For 6 point defects in crystals that contain bismuth, defect formation energy and maximum gap near the Fermi level were computed at the PBE level using SIESTA and are summarized in the table.

```
crystal,crystal structure,defect,defect formation energy (eV),max. gap near the Fermi level (eV)
Mg2VBiO6,Pnma,"Bi-on-V antisite, cell of 40 atoms",8.46,1.5
Fe2BiSbO6,R3,"Cu interstitial, cell of 31 atoms",2.14,0.8
BiSbTe3,–,"Te-on-Bi antisite, sheet, cell of 35 atoms",1.42,0.6
InBi2SbTe6,–,"Bi vacancy (site 1 of 2), sheet, cell of 19 atoms",2.06,0.4
Bi2Sb2Te3Se3,–,"Te vacancy (next to 3 Bi), sheet, cell of 19 atoms",1.14,0.4
KBiS2,R-3m,"Bi-on-K antisite, cell of 28 atoms",3.16,1.4
```

The maximum gap near the Fermi level averages 0.5 eV over the 3 entries that contain tellurium and 1.2 eV over all other entries. Crystals with a larger maximum gap near the Fermi level tend to have a higher defect formation energy. Compared with the Bi vacancy in InBi2SbTe6, the Te-on-Bi antisite in BiSbTe3 has a larger maximum gap near the Fermi level (0.6 eV against 0.4 eV), while its defect formation energy is lower (1.42 eV against 2.06 eV). Defect energies are computed for neutral defects, using the pure elements as the reference for exchanged atoms.